**Table of elastic constant C11 and lattice parameter a for crystals with the fcc structure**

For this exercise we computed the elastic constant C11 and lattice parameter a of 15 crystals with the fcc structure with r2SCAN, using the unnamed code, and collected the results in the following table.

| crystal | C11 (GPa) | a (Å) |
|---|---|---|
| Ga | 55.6 | 4.1485 |
| Ti | 136.3 | 4.1106 |
| Tc | 454.2 | 3.8517 |
| Rh | 451.6 | 3.7996 |
| Re | 590.2 | 3.8937 |
| Pd | 212.9 | 3.9073 |
| Zr | 113.8 | 4.5342 |
| Ca | 22.5 | 5.5668 |
| Sn | 49.3 | 4.7862 |
| Li | 15.4 | 4.3808 |
| Sc | 61.8 | 4.6488 |
| Cu | 200.9 | 3.5756 |
| Y | 50.1 | 5.0981 |
| In | 41.4 | 4.7214 |
| Ru | 511.1 | 3.7845 |

There is a general tendency in the table for the elastic constant C11 to decrease as the lattice parameter a increases. Not every pair follows the trend. Compare Re and Cu: the lattice parameter a is 3.8937 Å for Re and 3.5756 Å for Cu, while the elastic constant C11 is 590.2 GPa and 200.9 GPa, so here the elastic constant C11 is higher for the crystal whose lattice parameter a is larger. Although the lattice parameter a of Tc (3.8517 Å) is close to that of Pd (3.9073 Å), the elastic constant C11 is 454.2 GPa for Tc and 212.9 GPa for Pd.